Computed density and mean nearest-neighbour distance across crystals that contain iron

The table below lists the density and mean nearest-neighbour distance of 9 crystals that contain iron, calculated with LDA in VASP.

| crystal | density (g/cm³) | mean nearest-neighbour distance (Å) |
|---|---|---|
| FeNiB2 (Pmn2_1) | 7.5 | 1.9456 |
| La2AlFeO6 (P4/mmm) | 7.2 | 2.0183 |
| BaFe2S4 (I4/m) | 4.8 | 2.2465 |
| FeSe2 (Pnnm) | 7.6 | 2.3135 |
| Mn2Fe4CoNi (R3m) | 9.1 | 2.3335 |
| FeSi (CsCl type) | 6.9 | 2.3536 |
| Mn3Cd2Fe3 (P-6m2) | 9.2 | 2.3768 |
| FeCoNi (C2/m) | 9.6 | 2.4063 |
| Fe2NiPt (Pmmm) | 12.9 | 2.4446 |

Of all entries, Fe2NiPt has the highest density at 12.9 g/cm³, while BaFe2S4 has the lowest at 4.8 g/cm³. By and large, density increases along with mean nearest-neighbour distance across these crystals. Compare BaFe2S4 with FeNiB2. The mean nearest-neighbour distance of BaFe2S4 is larger (2.2465 Å against 1.9456 Å), yet its density (4.8 g/cm³) is lower than that of FeNiB2 (7.5 g/cm³). Mean density: 9.8 g/cm³ for the 4 crystals that contain nickel, 7.1 g/cm³ for all others.